This table gives calculated density and Poisson's ratio for 6 crystals with the rock-salt structure that contain oxygen. The calculations used r2SCAN and were run in VASP.

| crystal | density (g/cm³) | Poisson's ratio |
|---|---|---|
| MgO | 3.626 | 0.18 |
| CaO | 3.354 | 0.22 |
| SrO | 4.982 | 0.23 |
| BeO | 3.489 | 0.25 |
| PbO | 10.428 | 0.32 |
| SnO | 6.914 | 0.39 |

The highest Poisson's ratio belongs to SnO (0.39), the lowest to MgO (0.18). Across the table, the Poisson's ratio is usually higher where the density is higher. The tendency does not hold for MgO and CaO: MgO has the higher density of the two, 3.626 g/cm³ against 3.354 g/cm³, but its Poisson's ratio, 0.18, is lower than that of CaO, 0.22.